You'll find 6 crystals that contain tin listed below together with their band gap, density of states near the Fermi level, density and volume per atom, each calculated with mBEEF using VASP.

| crystal | band gap (eV) | DOS within 0.2 eV of the Fermi level (states/eV per atom) | density (g/cm³) | volume per atom (Å³) |
|---|---|---|---|---|
| Au2Sn (I4/mmm) | 0.0 | 0.282 | 14.60 | 19.429 |
| Nb6AlSn (Pm-3) | 0.0 | 1.335 | 8.29 | 17.604 |
| SrAl2SnO6 (P4/mmm) | 0.0 | 0.151 | 5.79 | 10.227 |
| GeSn (zinc blende) | 0.0 | 0.015 | 5.51 | 28.826 |
| SiSnAs2 (I-42d) | 0.0 | 0.116 | 5.07 | 24.296 |
| Ge3Sn (P-4m2) | 0.0 | 0.030 | 5.36 | 26.091 |

The volume per atom ranges from 10.227 Å³ for SrAl2SnO6 up to 28.826 Å³ for GeSn. If you compare two crystals, the one with the larger volume per atom usually has the lower density of states near the Fermi level. Au2Sn has a larger volume per atom than SrAl2SnO6 (19.429 Å³ against 10.227 Å³), but its density of states near the Fermi level, 0.282 states/eV per atom, is higher than that of SrAl2SnO6, 0.151 states/eV per atom.